Calculated band gap and formation energy of crystals of four elements

We calculate the band gap and formation energy of 9 crystals of four elements. We use r2SCAN and run the calculations in GPAW 26.7.0. The table below shows the results. Mean atomic mass is a property of the formula. It is not an output of the calculations.

| crystal | structure | mean atomic mass (u) | band gap (eV) | formation energy (eV/atom) |
|---|---|---|---|---|
| Lu3InPt3Sn2 | Amm2 | 162.49 | 0.00 | -1.121 |
| V2Co3PtSi2 | Pm | 66.24 | 0.00 | -0.223 |
| NbV8MoSi6 | I-42m | 47.81 | 0.00 | -0.549 |
| HfMoCN | I-4m2 | 75.11 | 0.00 | -0.815 |
| ScCuSn2O6 | Amm2 | 44.19 | 0.42 | -1.742 |
| Sc4AlInN6 | C2/m | 33.81 | 1.37 | -1.602 |
| Zn2BeSe2S | P3m1 | 54.96 | 2.54 | -0.877 |
| KScTi2O6 | Pmm2 | 27.58 | 3.41 | -3.218 |
| CsRb3Ga4S8 | C2 | 57.79 | 3.62 | -1.235 |

The table shows a trend. The band gap is usually smaller in crystals whose formation energy is higher. ScCuSn2O6 has a formation energy of -1.742 eV/atom and a band gap of 0.42 eV. Zn2BeSe2S has a higher formation energy, -0.877 eV/atom. Its band gap, 2.54 eV, is nonetheless larger. This pair goes against the trend.